Calculations with r2SCAN in GPAW 26.7.0 supply the lattice parameter a and density of the 10 crystals of space group Fm-3m that contain oxygen gathered in the following table. Mean atomic masses are taken from the formula rather than from the calculations. Calculations of this kind do not show whether all of these crystals can be made, and some of them exist only on paper.

| crystal | mean atomic mass (u) | a (Å) | density (g/cm³) |
|---|---|---|---|
| Ba2SnPbO6 | 70 | 8.417 | 7.758 |
| NaHf2BiO6 | 68 | 8.179 | 8.314 |
| TiGe2SnO6 | 41 | 7.859 | 5.581 |
| K2TaNbO6 | 45 | 7.976 | 5.864 |
| Mg2ZrPbO6 | 44 | 8.217 | 5.304 |
| Ba2LaPO6 | 54 | 8.246 | 6.403 |
| WPb3O6 | 90 | 8.588 | 9.453 |
| Ba2CoWO6 | 61 | 8.100 | 7.668 |
| Ca2SnPbO6 | 50 | 8.190 | 6.070 |
| Sr2AlSbO6 | 42 | 7.772 | 5.943 |

Where the lattice parameter a is larger, the mean atomic mass is usually higher too. For Mg2ZrPbO6, the lattice parameter a of 8.217 Å exceeds the 8.100 Å of Ba2CoWO6, yet its mean atomic mass is lower, 44 u against 61 u, contrary to the trend.

Ba2LaPO6 and NaHf2BiO6 likewise run against the tendency, since Ba2LaPO6 combines a larger lattice parameter a (8.246 Å versus 8.179 Å for NaHf2BiO6) with a mean atomic mass of 54 u, which is lower than the 68 u found for NaHf2BiO6. Among the 4 crystals that contain lead, the mean lattice parameter a is 8.353 Å, compared with 8.022 Å for the remaining ones.